Table of surface energy and mean nearest-neighbour distance for films with (110) faces

Below are 8 films with (110) faces with their surface energy and mean nearest-neighbour distance, each calculated with PET-MAD-S 1.6 using UPET 0.3.1.

| crystal | crystal structure | film | surface energy (J/m²) | mean nearest-neighbour distance (Å) |
|---|---|---|---|---|
| NaSi2N3(110) | Cmc2_1 | 14.3 Å | 1.54 | 1.808 |
| AlN(110) | rock salt | 4.3 Å | 3.79 | 1.977 |
| HfTiN2(110) | P4/mmm | 4.3 Å | 1.49 | 2.134 |
| AlAs(110) | zinc blende | 10.1 Å | 0.85 | 2.437 |
| Nb3Mo4(110) | C2/m | 4.4 Å | 2.77 | 2.519 |
| ScInCu2(110) | Heusler | 6.7 Å | 1.39 | 2.729 |
| TlI(110) | CsCl type | 5.9 Å | 0.12 | 3.446 |
| Ac(110) | fcc | 9.8 Å | 0.66 | 3.873 |

The mean nearest-neighbour distance ranges from 1.808 Å for NaSi2N3(110) to 3.873 Å for Ac(110). Crystals with a higher surface energy mostly have a smaller mean nearest-neighbour distance. Compare Nb3Mo4(110) and HfTiN2(110): the surface energy is 2.77 J/m² against 1.49 J/m², the mean nearest-neighbour distance 2.519 Å against 2.134 Å, so Nb3Mo4(110) combines a higher surface energy with a mean nearest-neighbour distance that is larger.